I ran r2SCAN calculations in the unnamed code for 9 rubidium-doped crystals that contain oxygen, and the table gives their distance to the site's neighbours, maximum gap near the Fermi level and change in volume per atom.

| crystal | crystal structure | defect | mean distance to neighbours (Å) | max. gap near the Fermi level (eV) | change in volume (%) |
|---|---|---|---|---|---|
| BaTiO3 | Amm2 | Rb-doped, cell of 40 atoms | 2.8862 | 2.716 | 0.21 |
| BaY2O4 | spinel | Rb-doped, cell of 56 atoms | 2.6065 | 3.927 | 0.34 |
| BaO | NiAs type | Rb-doped, cell of 36 atoms | 2.9202 | 3.021 | 0.47 |
| KNbO3 | P4mm | Rb-doped, cell of 40 atoms | 2.8703 | 1.996 | 0.69 |
| KCaCO3F | P-6m2 | Rb-doped, cell of 28 atoms | 2.8848 | 4.979 | 1.19 |
| Sr3V2O8 | R-3m | Rb-doped, cell of 52 atoms | 2.7696 | 3.976 | 1.23 |
| BaWO4 | I4_1/a | Rb-doped, cell of 24 atoms | 2.8644 | 5.126 | 1.59 |
| K3TaO8 | I-42m | Rb-doped, cell of 24 atoms | 2.7687 | 3.940 | 1.79 |
| Li2O | Pnma | Rb-doped, cell of 48 atoms | 2.4904 | 5.505 | 8.73 |

The maximum gap near the Fermi level is largest for Rb-doped Li2O (5.505 eV) and smallest for Rb-doped KNbO3 (1.996 eV). The maximum gap near the Fermi level and the change in volume per atom tend to move together in this set: crystals with a larger maximum gap near the Fermi level usually have a larger change in volume per atom. Against this trend, Rb-doped BaY2O4 has a change in volume per atom of 0.34 %, which is smaller than the 0.69 % of Rb-doped KNbO3, although its maximum gap near the Fermi level of 3.927 eV is larger than the 1.996 eV of Rb-doped KNbO3.